Table of bulk modulus and static permittivity for crystals of two elements

Listed below are the calculated bulk modulus and static permittivity of 9 crystals of two elements. The calculations were done with PBEsol in VASP.

```
crystal,structure,bulk modulus (GPa),static relative permittivity
Al2O3,C2/m,193,8.78
RbI,CsCl type,14,8.10
Li3Sb,Fm-3m,34,20.86
LaCl3,P6_3/m,36,9.15
KCl,rock salt,19,5.22
AlAs,wurtzite,72,11.54
CaTe,P6_3/mmc,31,8.35
BaH2,Pnma,32,10.51
BaO,NiAs type,77,26.27
```

The bulk modulus is highest for Al2O3 (193 GPa) and lowest for RbI (14 GPa). In most cases, a higher static permittivity goes together with a higher bulk modulus. The trend does not hold for Li3Sb and Al2O3. Although Li3Sb has the higher static permittivity of the two (20.86 against 8.78), its bulk modulus is lower than that of Al2O3 (34 GPa against 193 GPa).